**Table of maximum atomic spin moment, density and mean nearest-neighbour distance for crystals of space group P6/mmm that contain silicon**

Listed here are maximum atomic spin moment, density and mean nearest-neighbour distance for 13 crystals of space group P6/mmm that contain silicon. They were obtained from calculations with VASP at the PBEsol level. The mean atomic mass requires no calculation beyond the formula of each crystal.

```
crystal   mean atomic mass (u)  max. spin moment of an atom (μB)  density (g/cm³)  mean nearest-neighbour distance (Å)
GdRu3Si2                    86                               6.8            9.036                                 2.53
SmRu3Si2                    85                               5.3            8.817                                 2.54
AgRu3Si2                    78                               0.6            8.451                                 2.52
GdAg3Si2                    90                               6.9            8.136                                 2.70
GdNi2Si3                    60                               6.7            7.101                                 2.48
LaFe3Si2                    60                               1.2            6.987                                 2.47
ErSi2                       74                               2.4            6.953                                 2.55
NaRu3Si2                    64                               0.5            6.698                                 2.54
LiRu3Si2                    61                               0.3            6.607                                 2.53
LaMn3Si2                    60                               1.9            6.597                                 2.51
PrZn3Si2                    66                               1.9            6.429                                 2.65
TiCo6Si6                    44                               0.2            6.391                                 2.34
CoSi2                       38                               0.3            5.253                                 2.41
```

Of the crystals listed, GdAg3Si2 has the largest mean nearest-neighbour distance, at 2.70 Å, and TiCo6Si6 the smallest, at 2.34 Å. There is a tendency for the mean nearest-neighbour distance to be larger in crystals whose mean atomic mass is higher, with some exceptions. A counterexample is GdRu3Si2 against PrZn3Si2: its mean atomic mass is higher (86 u against 66 u), but its mean nearest-neighbour distance of 2.53 Å is smaller than the 2.65 Å of PrZn3Si2.